**Degree of spin polarisation near the Fermi level and net spin moment per atom of crystals that contain nickel from calculation**

The table lists 11 crystals that contain nickel with their degree of spin polarisation near the Fermi level and net spin moment per atom, calculated with r2SCAN+rVV10 in VASP 6.6.1. The structures used here had first been relaxed with PBEsol.

| crystal | structure | degree of spin polarisation (%) | net moment per atom (μB) |
|---|---|---|---|
| Fe4Ni | I4/mmm | 61 | 2.35 |
| Co3Ni2 | C2/m | 65 | 1.36 |
| MnFeNi3Pd3 | P-4m2 | 48 | 1.28 |
| FeNi2Au | Pmma | 63 | 1.18 |
| FeCoNi5Pd | P4/mmm | 74 | 1.15 |
| Co2Ni2Pt | R-3m | 73 | 1.09 |
| Ni2PdPt2 | Imm2 | 65 | 0.57 |
| Ni2PdPt | R-3m | 51 | 0.56 |
| Ni2Au | Immm | 74 | 0.43 |
| FeNiB2 | Imma | 33 | 0.24 |
| Al4CoNiPt2 | I4mm | 6 | 0.12 |

No clear link between net spin moment per atom and degree of spin polarisation near the Fermi level can be seen in these values.